### Calculated maximum atomic spin moment, mean nearest-neighbour distance and band gap of films that contain oxygen

Calculations with PBEsol in VASP give the maximum atomic spin moment, mean nearest-neighbour distance and band gap listed below for 7 films that contain oxygen.

```
crystal       crystal structure                     film  max. spin moment of an atom (μB)  mean nearest-neighbour distance (Å)  band gap (eV)
Fe2CoO3(001)             I4/mmm                    6.3 Å                              3.63                               2.0594            0.0
NbFeO4(100)                Cmmm                    9.8 Å                              3.58                               1.9151            0.0
Ta2FeO6(100)           P4_2/mnm                    9.6 Å                              3.56                               1.9237            0.0
MgFe2O3(001)                  –  13 Å, Fe at the surface                              3.55                               2.0835            0.0
NaCoO2(010)                Pmmn                    8.6 Å                              1.39                               1.9829            0.0
VO2(100)               P4_2/mnm                    4.5 Å                              1.02                               1.7901            0.0
Ce2O3(0001)               P-3m1                   11.9 Å                              0.91                               2.3561            0.0
```

Knowing the mean nearest-neighbour distance of a crystal in this table gives no clear indication of its maximum atomic spin moment. The mean nearest-neighbour distance ranges from 1.7901 Å for VO2(100) to 2.3561 Å for Ce2O3(0001).